# Calculated density of states near the Fermi level and volume per atom for crystals of space group P-4m2

Below you will find 14 crystals of space group P-4m2, each with its density of states near the Fermi level and volume per atom as calculated in SIESTA with vdW-DF-cx.

| crystal | DOS within 0.2 eV of the Fermi level (states/eV per atom) | volume per atom (Å³) |
|---|---|---|
| Ge2SnPb | 0.12 | 31.2 |
| GeSnPb2 | 0.21 | 35.9 |
| TaSiC2 | 0.24 | 12.3 |
| Cu2AsF | 0.24 | 15.0 |
| Cu2NF | 0.31 | 11.6 |
| RbVCuN2 | 0.37 | 15.9 |
| AlIn2AuSb4 | 0.43 | 32.6 |
| TlNiSb2 | 0.44 | 29.4 |
| RbMnCuN2 | 0.45 | 16.0 |
| WSiC2 | 0.48 | 12.0 |
| HfMoC2 | 0.50 | 14.1 |
| ZrNbO4 | 0.65 | 10.8 |
| VGe2Sn | 0.71 | 26.2 |
| NbGe2Sn | 0.77 | 27.8 |

If you sort the crystals by volume per atom, the density of states near the Fermi level jumps around without any clear trend. Of the crystals in the table, NbGe2Sn has the highest density of states near the Fermi level (0.77 states/eV per atom) and Ge2SnPb the lowest density of states near the Fermi level (0.12 states/eV per atom). These calculations say nothing about whether every one of these crystals can be synthesised, and some exist only on paper.